**Calculated maximum atomic spin moment and defect formation energy for point defects in crystals that contain oxygen**

The table below lists the maximum atomic spin moment and defect formation energy of 10 point defects in crystals that contain oxygen, all calculated with r2SCAN+D3(BJ)-ATM in the unnamed plane-wave code.

| crystal | crystal structure | defect | max. spin moment of an atom (μB) | defect formation energy (eV) |
|---|---|---|---|---|
| Ca2VO3 | C2/m | O vacancy (next to 3 Ca and 3 V), cell of 47 atoms | 2.32 | 6.5 |
| Al2O3 | R3m | Al vacancy (5-fold site), cell of 34 atoms | 0.51 | 4.1 |
| Y2Si2O7 | C2/m | Si vacancy, cell of 32 atoms | 0.95 | 16.1 |
| ZrHf2TiO8 | P-42m | Cu interstitial, cell of 49 atoms | 0.34 | 4.8 |
| Zn3TeO6 | R3 | Zn vacancy (site 1 of 3), cell of 39 atoms | 0.24 | 6.3 |
| ThHf2O6 | P-31m | Hf interstitial, cell of 28 atoms | 0.35 | 4.0 |
| Sr3GeO5 | P-43m | Ge vacancy, cell of 35 atoms | 0.70 | 10.4 |
| GeSnO4 | Cmmm | Ge vacancy, cell of 23 atoms | 0.52 | 12.5 |
| Zn2CdO3 | P6_3mc | Zn vacancy (site 1 of 2), cell of 47 atoms | 0.40 | 6.0 |
| Al2Ga2SnO8 | C2/m | Ga vacancy, cell of 38 atoms | 0.81 | 10.6 |

The Si vacancy in Y2Si2O7 shows the highest defect formation energy in this set, 16.1 eV, and the Hf interstitial in ThHf2O6 the lowest, 4.0 eV. Sorting the table by defect formation energy shows the maximum atomic spin moment mostly rising with it, so crystals with a higher defect formation energy usually have a larger maximum atomic spin moment. One exception to this is the Zn vacancy in Zn3TeO6, which has a higher defect formation energy than the Al vacancy in Al2O3 (6.3 eV against 4.1 eV), yet its maximum atomic spin moment of 0.24 μB is smaller than the 0.51 μB of the Al vacancy in Al2O3. All defects here are neutral, and the energies are given for atoms exchanged with the pure elements.